For 9 films that contain boron I computed the surface energy and ionisation energy using PBEsol as implemented in VASP. The values are collected below.

```
crystal            crystal structure    film  surface energy (J/m²)  ionisation energy (eV)
TaBO4(110)                  I4_1/amd   4.4 Å                    1.7                     7.9
BN(110)                  zinc blende  14.0 Å                    3.2                     6.7
BAs(110)                 zinc blende  10.1 Å                    1.7                     5.2
Al2GaBSb2As2(010)                 Cm  10.0 Å                    0.6                     5.1
AlBN2(11-20)                    P3m1  10.0 Å                    1.0                     5.1
Al2InBP4(11-20)                 P3m1   9.4 Å                    0.4                     5.0
AlBP2(11-20)                    P3m1  10.5 Å                    0.6                     4.8
In2BAs3(11-20)                  P3m1   6.0 Å                    0.2                     4.6
AlB2PN2(100)                    Imm2   5.3 Å                    0.8                     4.4
```

The surface energy ranges from 0.2 J/m² for In2BAs3(11-20) to 3.2 J/m² for BN(110). Where the ionisation energy is higher, the surface energy tends to be higher too, with some exceptions. An exception I find is Al2InBP4(11-20), whose ionisation energy (5.0 eV) is higher than that of AlB2PN2(100) (4.4 eV) while its surface energy (0.4 J/m²) is lower than that of AlB2PN2(100) (0.8 J/m²). Averaged over the 5 crystals that contain aluminium, the surface energy is 0.7 J/m². For the rest it is 1.7 J/m².